**The work function and density of states near the Fermi level of films with (10-10) faces from calculation**

The following table reports calculated values of the work function and density of states near the Fermi level for 15 films with (10-10) faces, obtained at the LDA level in SIESTA 5.4.2. The geometries entering these calculations stem from an earlier relaxation with PBE.

```
crystal,crystal structure,film,work function (eV),DOS within 0.2 eV of the Fermi level (states/eV per atom)
FeTe(10-10),NiAs type,14.3 Å,4.83,1.191
YMgTl(10-10),P-62m,6.5 Å,2.92,1.101
CrSb(10-10),NiAs type,3.5 Å,4.88,1.067
MnFeTe2(10-10),P-3m1,10.8 Å,4.76,1.014
MnTe(10-10),NiAs type,3.7 Å,4.75,0.861
Nb2C(10-10),–,"8 Å, Nb at the surface",3.17,0.850
CuPt(10-10),R-3m,6.3 Å,5.34,0.813
ZrAlNi(10-10),P-62m,11.9 Å,3.49,0.717
Ta4W2C3(10-10),–,"8 Å, W at the surface",3.79,0.663
TiVC2(10-10),R-3m,5.2 Å,4.11,0.578
Mg5Au(10-10),R32,4.6 Å,3.03,0.499
LiMg2(10-10),R32,6.3 Å,2.83,0.498
ZrNb2N3(10-10),–,"8 Å, Zr at the surface",3.03,0.429
PdTe2(10-10),CdI2 type,14.2 Å,4.99,0.389
TiNbC2(10-10),R-3m,3.6 Å,3.72,0.385
```

At one end of the range of work functions stands CuPt(10-10) with 5.34 eV, at the other LiMg2(10-10) with 2.83 eV. The densities of states near the Fermi level do not follow the work functions in any recognisable way across these crystals. A similar work function does not guarantee a similar density of states near the Fermi level: FeTe(10-10) and MnTe(10-10), with 4.83 eV and 4.75 eV, have densities of states near the Fermi level of 1.191 states/eV per atom and 0.861 states/eV per atom. A mean work function of 2.93 eV is found for the 3 crystals that contain magnesium, whereas the others reach an average of 4.24 eV.